Crystals of space group R3m compared by Debye temperature, elastic constant C33, Poisson's ratio and longitudinal speed of sound

The values below are calculated with GFN1-xTB in tblite and cover the Debye temperature, elastic constant C33, Poisson's ratio and longitudinal speed of sound of 8 crystals of space group R3m.

| crystal | elastic Debye temperature (K) | C33 (GPa) | Poisson's ratio | longitudinal speed of sound (km/s) |
|---|---|---|---|---|
| Al5B2As5P2 | 318.6 | 172.5 | 0.3729 | 5.635 |
| In5As3P2 | 203.0 | 91.4 | 0.3651 | 3.958 |
| In7As3P4 | 221.8 | 97.2 | 0.3523 | 4.170 |
| AlGa4SbAs4 | 258.8 | 106.6 | 0.3078 | 4.288 |
| Al4InP5 | 405.5 | 132.8 | 0.2939 | 6.374 |
| Al5As2P3 | 405.6 | 130.6 | 0.2892 | 6.235 |
| Al7As3P4 | 403.9 | 129.6 | 0.2881 | 6.195 |
| Ga7As3P4 | 332.4 | 123.5 | 0.2664 | 5.063 |

The highest longitudinal speed of sound belongs to Al4InP5, with 6.374 km/s. At the other end, the longitudinal speed of sound of In5As3P2 is lowest, with 3.958 km/s. The Debye temperature and the longitudinal speed of sound follow a common tendency, with a higher Debye temperature generally going with a higher longitudinal speed of sound. Compared with Al4InP5, Al5As2P3 has a higher Debye temperature (405.6 K against 405.5 K) but a lower longitudinal speed of sound (6.235 km/s against 6.374 km/s), contrary to the trend. Moving one element down its group gives the series Al7As3P4 6.195 km/s, Ga7As3P4 5.063 km/s, In7As3P4 4.170 km/s, and the longitudinal speed of sound drops at each step.